# Minimum direct gaps across a set of crystals that contain gallium

For this exercise we calculated the minimum direct gaps of 13 crystals that contain gallium with RPBE, using SIESTA 5.4.2, and collected the results in the table. Keep in mind that the geometries come from a PBEsol relaxation carried out beforehand. The mean atomic mass is included for comparison. It is taken from the formula and does not depend on the calculations.

```
crystal,structure,mean atomic mass (u),minimum direct gap (eV)
Ga5InAs6,P31m,76.1,0.5
Al2GaInO6,Cm,33.5,2.9
Sc2AlGa3N6,P3m1,34.2,1.9
Ga2InP3,I-4m2,57.9,1.5
ScGaInN3,P3m1,45.3,1.9
Ga2CdO4,spinel,45.1,2.0
YAl2GaO6,Pm,30.9,2.3
Ga5InN6,P31m,45.6,1.6
Al2Ga5As6P,R3m,63.1,1.2
Ti2GaTlS6,Pmm2,56.2,0.5
YAl2GaN4,P-42m,33.6,2.7
AlGa2In2As5,R3m,77.1,0.2
GaInO3,R32,46.5,2.0
```

In most cases, the crystal with the higher mean atomic mass has the smaller minimum direct gap. Compare GaInO3 with Sc2AlGa3N6. Although GaInO3 has the higher mean atomic mass of the two (46.5 u against 34.2 u), its minimum direct gap of 2.0 eV is larger than the 1.9 eV of Sc2AlGa3N6.